This table contains 15 point defects in crystals that contain selenium. Their defect formation energy, gap between filled and empty levels and maximum shift of a host atom were computed in VASP 6.6.1 with r2SCAN.

| crystal | crystal structure | defect | defect formation energy (eV) | gap between filled and empty levels (eV) | max. shift of a host atom (Å) |
|---|---|---|---|---|---|
| Mg5ZnCdSe7 | Imm2 | Cd interstitial, cell of 29 atoms | 2.61 | 0.206 | 3.0 |
| Hg6Te3Se2S | P3m1 | Se vacancy (site 1 of 2), cell of 35 atoms | 1.51 | 0.000 | 1.9 |
| MgCd4Te4Se | Cm | Kr interstitial, cell of 31 atoms | 2.81 | 1.240 | 1.7 |
| Be4TeSe3 | P-43m | Se interstitial, cell of 33 atoms | 2.81 | 2.238 | 1.1 |
| SnPb4TeSe4 | R3m | Sn interstitial, cell of 31 atoms | 2.70 | 0.000 | 1.1 |
| In2Se3 | P6_1 | Se vacancy (site 3 of 3), cell of 29 atoms | 0.35 | 1.527 | 0.7 |
| Na2SeO4 | Fddd | Se vacancy, cell of 27 atoms | 10.59 | 2.359 | 0.4 |
| Cd2HgTe2Se | P3m1 | Hg-on-Se antisite, cell of 24 atoms | 2.95 | 0.075 | 0.3 |
| ReSeS | F-43m | H interstitial, cell of 25 atoms | 1.27 | 0.000 | 0.1 |
| SnSeS | Imma | Sn interstitial, cell of 25 atoms | 0.64 | 0.000 | 0.1 |
| CdPb3Se3S | R3m | Pb-on-Cd antisite, cell of 32 atoms | 0.06 | 0.552 | 0.1 |
| Ge2TeSe | Cm | Te-on-Se antisite (site 2 of 3), cell of 36 atoms | 0.31 | 0.372 | 0.1 |
| LaCuSeO | P4/nmm | Cu-on-Se antisite, cell of 32 atoms | 3.89 | 0.000 | 0.1 |
| MgSe | rock salt | Se vacancy, cell of 53 atoms | 4.49 | 1.086 | 0.1 |
| Cd4Hg2Se3S3 | P3m1 | Hg-on-Cd antisite (site 2 of 4), cell of 36 atoms | 1.10 | 0.346 | 0.0 |

The defect formation energy ranges from 0.06 eV for the Pb-on-Cd antisite in CdPb3Se3S to 10.59 eV for the Se vacancy in Na2SeO4. No consistent trend of the maximum shift of a host atom with the defect formation energy could be identified in the table. The defects are taken as neutral, and their energies refer to atoms exchanged with the pure elements.